**Table of Poisson's ratio, transverse speed of sound, estimated Vickers hardness and longitudinal speed of sound for crystals of three elements**

For 11 crystals of three elements we calculated the Poisson's ratio, transverse speed of sound, estimated Vickers hardness and longitudinal speed of sound with PBEsol, using Quantum ESPRESSO 7.5, and the results are collected in the following table.

| crystal | Poisson's ratio | transverse speed of sound (km/s) | estimated Vickers hardness (GPa) | longitudinal speed of sound (km/s) |
|---|---|---|---|---|
| B2PN (Pmn2_1) | 0.155 | 8.0 | 30.9 | 12.44 |
| B4AsP3 (I-42m) | 0.140 | 6.5 | 23.2 | 10.04 |
| Al4PN3 (P3m1) | 0.287 | 5.0 | 11.3 | 9.14 |
| InAlN2 (R3m) | 0.300 | 3.7 | 11.3 | 6.91 |
| Al4As3P (R3m) | 0.270 | 3.5 | 6.2 | 6.20 |
| GaAl3As4 (P-43m) | 0.264 | 3.1 | 6.1 | 5.54 |
| Al4SbAs3 (Cm) | 0.269 | 3.1 | 5.5 | 5.45 |
| GaInP2 (P3m1) | 0.273 | 2.9 | 5.9 | 5.28 |
| AlIn2As3 (I-4m2) | 0.288 | 2.4 | 4.6 | 4.47 |
| AlIn2As3 (P3m1) | 0.288 | 2.4 | 4.5 | 4.47 |
| AlIn4Sb5 (I-4m2) | 0.289 | 2.0 | 3.3 | 3.68 |

On the whole, the estimated Vickers hardness goes up with the longitudinal speed of sound: where the longitudinal speed of sound is higher, the estimated Vickers hardness tends to be higher too. Not every pair fits. Al4SbAs3 has a longitudinal speed of sound of 5.45 km/s and GaInP2 one of 5.28 km/s, so the longitudinal speed of sound of Al4SbAs3 is higher, but the estimated Vickers hardness of Al4SbAs3 is lower: 5.5 GPa, compared with 5.9 GPa for GaInP2. The mean estimated Vickers hardness is 6.6 GPa for the 8 crystals that contain aluminium and 20.0 GPa for those that do not.